Electronic permittivity and static permittivity of crystals of two elements

This memo covers 17 crystals of two elements. Their electronic permittivity and static permittivity come from r2SCAN+D4 calculations run in the unnamed plane-wave code and are given in the table that follows.

| crystal | electronic relative permittivity | static relative permittivity |
|---|---|---|
| CaCl2 (Pnnm) | 2.693 | 6.46 |
| Li3N (P6/mmm) | 5.112 | 9.82 |
| AlN (zinc blende) | 4.243 | 7.95 |
| MgF2 (P4_2/mnm) | 1.953 | 5.06 |
| CdS (wurtzite) | 5.393 | 8.76 |
| ZnO2 (Pa-3) | 3.791 | 9.71 |
| AcBr3 (P6_3/m) | 3.758 | 8.19 |
| SiO2 (P4_2/mnm) | 3.245 | 10.36 |
| CdF2 (fluorite) | 2.648 | 7.76 |
| MgS (NiAs type) | 4.937 | 12.68 |
| La2O3 (P-3m1) | 4.462 | 25.42 |
| AcI3 (P6_3/m) | 4.567 | 8.82 |
| In2Te5 (I4/m) | 12.035 | 21.21 |
| Ca3N2 (R-3c) | 5.982 | 15.33 |
| MgO (wurtzite) | 2.817 | 5.72 |
| MgSe (rock salt) | 5.758 | 16.29 |
| Mg3N2 (R-3c) | 5.369 | 11.67 |

Of the crystals listed, In2Te5 has the highest electronic permittivity (12.035) and MgF2 has the lowest electronic permittivity (1.953). The table shows a positive tendency between electronic permittivity and static permittivity. A higher electronic permittivity mostly comes with a higher static permittivity.

When CdS and La2O3 are compared, the tendency is reversed: CdS has the higher electronic permittivity, 5.393 against 4.462, yet its static permittivity is lower, 8.76 against 25.42. A second exception is AlN, which has a higher electronic permittivity than SiO2 (4.243 against 3.245), yet its static permittivity is lower than that of SiO2 (7.95 against 10.36).